# Computed elastic constant C44, shear modulus and Debye temperature of crystals of four elements

For 10 crystals of four elements, the table gives the elastic constant C44, shear modulus and Debye temperature. These values come from calculations with PET-OMat-S, carried out in UPET.

| crystal | C44 (GPa) | shear modulus (GPa) | elastic Debye temperature (K) |
|---|---|---|---|
| Mg2GaAgSe4 (I-42m) | 22 | 15.5 | 214.52 |
| GaInAsP (P3m1) | 27 | 31.4 | 289.22 |
| Zn2GeSnAs4 (I-4) | 43 | 32.6 | 284.15 |
| Al2InAsN2 (I-4m2) | 72 | 49.7 | 429.15 |
| Zr2TaWN2 (P4mm) | 42 | 55.8 | 308.89 |
| TiAlCoRh (P4mm) | 85 | 68.0 | 428.06 |
| MnFe3Pd2Pt2 (P4mm) | 93 | 71.0 | 333.06 |
| ZrVMnOs (F-43m) | 58 | 78.1 | 365.10 |
| MnFeCo3Ni3 (P-4m2) | 134 | 81.5 | 456.48 |
| Zr2CrCN2 (P-3m1) | 159 | 154.2 | 704.10 |

The highest elastic constant C44 in the table belongs to Zr2CrCN2, at 159 GPa, and the lowest to Mg2GaAgSe4, at 22 GPa. There is a tendency here: where the elastic constant C44 is higher, the Debye temperature is mostly higher as well. One exception is MnFe3Pd2Pt2 compared with Al2InAsN2. Although the elastic constant C44 of MnFe3Pd2Pt2 is higher, at 93 GPa against 72 GPa, its Debye temperature of 333.06 K is lower than the 429.15 K of Al2InAsN2.